## Density, volume per atom and formation energy for a set of crystals that contain antimony

Using PET-MAD-S 1.6 in UPET, we obtain the density, volume per atom and formation energy of 10 crystals that contain antimony. The table below lists the results. These results say nothing about whether each crystal can actually be synthesised. Some exist only as computed structures.

| crystal | density (g/cm³) | volume per atom (Å³) | formation energy (eV/atom) |
|---|---|---|---|
| LaOs4Sb12 (Im-3) | 9.559 | 24.126 | -0.22 |
| GaIn5Sb3P3 (Pm) | 5.242 | 29.090 | -0.25 |
| Ga6SbN5 (Cm) | 6.200 | 13.617 | -0.32 |
| Pb2BiSbS6 (C2/m) | 5.979 | 26.038 | -0.33 |
| AlGa7Sb3As5 (Pm) | 5.211 | 24.992 | -0.36 |
| KSnSb (P6_3mc) | 4.236 | 36.535 | -0.45 |
| Al8Sb3As2P3 (P3m1) | 3.515 | 24.323 | -0.45 |
| AlGa2SbN2 (P3m1) | 5.451 | 16.053 | -0.59 |
| RbCaSb (P4/nmm) | 3.356 | 40.794 | -1.00 |
| YPtSb (half-Heusler) | 9.463 | 23.733 | -1.37 |

The density is highest for LaOs4Sb12, at 9.559 g/cm³, and lowest for RbCaSb, at 3.356 g/cm³. Crystals with a higher density tend to have a smaller volume per atom, though the relation is not strict.

Compared with Al8Sb3As2P3, GaIn5Sb3P3 has a higher density, 5.242 g/cm³ against 3.515 g/cm³, but a volume per atom that is larger, 29.090 Å³ against 24.323 Å³. Although the atoms of GaIn5Sb3P3 take up more room than those of Al8Sb3As2P3, GaIn5Sb3P3 has the higher density. The mean atomic mass explains this: 91.84 u for GaIn5Sb3P3 against 51.49 u for Al8Sb3As2P3.